## Data on crystals of two elements: density of states near the Fermi level, bulk modulus, shear modulus and Debye temperature

For 15 crystals of two elements, the density of states near the Fermi level, bulk modulus, shear modulus and Debye temperature were calculated with PW91 using VASP 6.6.1, and the results are given below.

| crystal | structure | DOS within 0.2 eV of the Fermi level (states/eV per atom) | bulk modulus (GPa) | shear modulus (GPa) | elastic Debye temperature (K) |
|---|---|---|---|---|---|
| SiC | rock salt | 0.15 | 241.29 | 191.2 | 1121 |
| SiC | NiAs type | 0.12 | 241.34 | 154.8 | 1017 |
| VN | rock salt | 0.87 | 318.81 | 162.0 | 826 |
| AlCo | CsCl type | 0.43 | 180.71 | 107.9 | 612 |
| AlFe | CsCl type | 1.12 | 177.85 | 100.1 | 603 |
| FeNi3 | Cu3Au type | 0.81 | 195.51 | 94.3 | 491 |
| TiRu | CsCl type | 0.26 | 214.72 | 106.5 | 482 |
| FeRu | CsCl type | 1.39 | 223.74 | 92.1 | 429 |
| ScSe | NiAs type | 0.69 | 82.00 | 48.9 | 378 |
| HfRu | CsCl type | 0.22 | 198.95 | 95.6 | 342 |
| SiGe | NiAs type | 0.38 | 70.86 | 25.9 | 303 |
| FePt3 | Cu3Au type | 1.21 | 222.64 | 76.4 | 282 |
| ScTe | NiAs type | 0.81 | 63.21 | 33.0 | 273 |
| TaNb | CsCl type | 1.52 | 184.96 | 46.2 | 246 |
| YCd3 | Fm-3m | 0.35 | 59.20 | 21.6 | 197 |

The bulk modulus is highest for VN (318.81 GPa) and lowest for YCd3 (59.20 GPa). The shear modulus and the bulk modulus tend to rise together: a higher shear modulus usually goes with a higher bulk modulus. AlCo and FeRu go against this tendency. The shear modulus of AlCo is higher (107.9 GPa against 92.1 GPa), yet its bulk modulus is lower: 180.71 GPa against 223.74 GPa. AlFe compared with FePt3 gives a second exception. Its shear modulus is higher (100.1 GPa against 76.4 GPa), and its bulk modulus is nevertheless lower (177.85 GPa against 222.64 GPa).